# Results for point defects in crystals that contain tungsten: maximum shift of a host atom and defect formation energy

We look at 8 point defects in crystals that contain tungsten in this table. The maximum shift of a host atom and defect formation energy were calculated with MACE-MPA-0, using MACE.

\begin{tabular}{lrrrr}
\hline
crystal & crystal structure & defect & max. shift of a host atom (Å) & defect formation energy (eV) \\
\hline
WMo2Si6 & C222 & Mo vacancy, cell of 35 atoms & 0.123 & 2.86 \\
TaWSi4 & C2/m & Si vacancy (next to 5 Si, 3 Ta and 2 W), cell of 35 atoms & 0.091 & 1.98 \\
TaWMo2N4 & P3m1 & N vacancy (next to 1 Mo and 3 Ta), cell of 31 atoms & 0.238 & 1.89 \\
TiTa4Al18W & Cmmm & Ta vacancy (site 2 of 2), cell of 47 atoms & 0.208 & 1.85 \\
ZrWN2 & P-6 & W vacancy (site 3 of 3), cell of 35 atoms & 0.265 & 1.59 \\
TiWAs2 & Imm2 & W vacancy, +1\% biaxial strain in the (010) plane, cell of 35 atoms & 0.106 & 0.31 \\
NbWSi4 & Cmmm & Nb-on-W antisite, cell of 36 atoms & 0.025 & -0.40 \\
TaW7N8 & Pm & W vacancy (site 2 of 7), cell of 31 atoms & 0.129 & -0.41 \\
\hline
\end{tabular}

There is no clear link between the maximum shift of a host atom and the defect formation energy here. The mean maximum shift of a host atom is 0.080 Å for the 3 crystals that contain silicon. It is 0.189 Å for all the others. The defects are neutral. Their energies are for atoms exchanged with the pure elements.